Crystals of space group P3m1 that contain arsenic and their lattice parameter a and density

This table presents the lattice parameter a and density of 16 crystals of space group P3m1 that contain arsenic. The values were computed with GFN1-xTB using tblite 0.8.0. The mean atomic mass given in the table is derived from the composition rather than from the calculations.

| crystal | mean atomic mass (u) | a (Å) | density (g/cm³) |
|---|---|---|---|
| In6AsP5 | 77 | 4.213 | 4.7 |
| B3AsP2 | 28 | 3.266 | 3.8 |
| AlGaIn4As6 | 84 | 4.154 | 5.4 |
| Al4In2As3P3 | 55 | 3.995 | 4.0 |
| Al5Ga3As8 | 59 | 3.981 | 4.3 |
| Ga4As3P | 67 | 4.046 | 4.7 |
| Ga7InAs8 | 75 | 4.071 | 5.2 |
| Al5GaAs6 | 55 | 3.969 | 4.1 |
| Al2InAs3 | 66 | 4.042 | 4.7 |
| AlGa5SbAs5 | 73 | 4.091 | 4.9 |
| B3As2N | 33 | 3.137 | 5.0 |
| Ga5InSbAs5 | 80 | 4.116 | 5.3 |
| Al6SbAs2P3 | 44 | 3.946 | 3.3 |
| In6SbAs2P3 | 88 | 4.296 | 5.2 |
| In6SbAs4P | 95 | 4.321 | 5.5 |
| Ga3AlAs4 | 67 | 4.033 | 4.8 |

As a rule, those crystals whose lattice parameter a is larger also have a mean atomic mass that is higher. An exception is In6AsP5 compared with AlGaIn4As6. Its lattice parameter a is larger: 4.213 Å versus 4.154 Å. Its mean atomic mass is lower: 77 u versus 84 u. The 8 crystals that contain indium have a mean lattice parameter a of 4.151 Å, compared with 3.809 Å for the others. The lattice parameter a is largest for In6SbAs4P, with 4.321 Å, and smallest for B3As2N, with 3.137 Å.